We calculate volume per atom and density for 8 crystals of space group P4/mmm with PBEsol, running VASP 6.6.1, and list the results below.

```
crystal     volume per atom (Å³)  density (g/cm³)
Sr6TeCN2                   25.33            4.546
RbLiAu2                    21.73            9.291
NiAg2Au4Pt                 15.87           16.448
Mn2ZnAu                    14.23           10.861
MgSc2ZrO6                  12.12            4.130
NbInN2                     11.70            8.362
AlGa2Co3                   11.38            8.348
CoSi                       10.42            6.931
```

Among these crystals, NiAg2Au4Pt shows the highest density (16.448 g/cm³), while MgSc2ZrO6 shows the lowest (4.130 g/cm³). The density does not follow the volume per atom in any clear way here. Density is the mean atomic mass divided by the volume per atom. With the mass in u and the volume in Å³, multiplying by 1.6605 gives g/cm³. Among these crystals, 3 contain gold. Their density averages 12.200 g/cm³, while the rest average 6.463 g/cm³.